### Lattice parameter a, density of states near the Fermi level, degree of spin polarisation near the Fermi level and net spin moment per atom across crystals with the cubic perovskite structure

8 crystals with the cubic perovskite structure listed. Their lattice parameter a, density of states near the Fermi level, degree of spin polarisation near the Fermi level and net spin moment per atom were calculated with PBE, run in GPAW.

| crystal | a (Å) | DOS within 0.2 eV of the Fermi level (states/eV per atom) | degree of spin polarisation (%) | net moment per atom (μB) |
|---|---|---|---|---|
| LaFeSe3 | 4.85 | 0.987 | 69.7 | 0.58 |
| LaFeS3 | 4.59 | 0.768 | 69.5 | 0.55 |
| YFeS3 | 4.53 | 0.823 | 70.6 | 0.53 |
| BaVO3 | 3.97 | 0.376 | 19.5 | 0.07 |
| VPbO3 | 3.91 | 0.394 | 34.6 | 0.13 |
| CrPbO3 | 3.88 | 0.592 | 100.0 | 0.40 |
| SrVO3 | 3.87 | 0.344 | 15.9 | 0.07 |
| YFeO3 | 3.78 | 0.506 | 68.0 | 0.52 |

Lattice parameter a runs from 3.78 Å for YFeO3 up to 4.85 Å for LaFeSe3. Most crystals here follow one pattern. The higher the density of states near the Fermi level, the larger the lattice parameter a. A few break it. Not all pairs follow. For CrPbO3, density of states near the Fermi level is 0.592 states/eV per atom and lattice parameter a is 3.88 Å. For BaVO3, density of states near the Fermi level is 0.376 states/eV per atom and lattice parameter a is 3.97 Å. So the higher density of states near the Fermi level comes with the smaller lattice parameter a here. Split the table. The 5 crystals that contain oxygen have a mean lattice parameter a of 3.88 Å. The remaining ones have 4.66 Å.